# Calculated gap between filled and empty levels and maximum atomic spin moment of point defects in crystals that contain aluminium

For 8 point defects in crystals that contain aluminium, the gap between filled and empty levels and maximum atomic spin moment given here were calculated with PBE, using CP2K. The calculations start from structures that had been relaxed beforehand with PBEsol.

```
crystal     crystal structure                                                                                            defect  gap between filled and empty levels (eV)  max. spin moment of an atom (μB)
AlAgS2                  I-42d                                                                        Co-doped, cell of 32 atoms                                     0.000                               1.8
AlGaO3                     Cm                                                                        Ti-doped, cell of 30 atoms                                     0.000                               1.0
Al2BN3                      –                                                               Al vacancy, sheet, cell of 23 atoms                                     0.428                               0.9
Al2Ga2InN5                 Cm                                                        Ga vacancy (site 2 of 2), cell of 29 atoms                                     0.372                               0.8
AlAs              zinc blende                                                               Al-on-As antisite, cell of 54 atoms                                     0.000                               0.7
ScAlBi2O6                 R-3                                                                        Sn-doped, cell of 40 atoms                                     0.444                               0.5
ScAl2GaN4                  Pm  N vacancy (next to 1 Al, 1 Ga and 2 Sc), +3% biaxial strain in the (010) plane, cell of 31 atoms                                     0.302                               0.3
YAlGaInO6                  R3                                                                        Mg-doped, cell of 40 atoms                                     0.000                               0.1
```

No clear connection between the maximum atomic spin moment and the gap between filled and empty levels can be seen among these crystals. Among the 3 crystals that contain nitrogen, the gap between filled and empty levels averages 0.367 eV, while the others average 0.089 eV.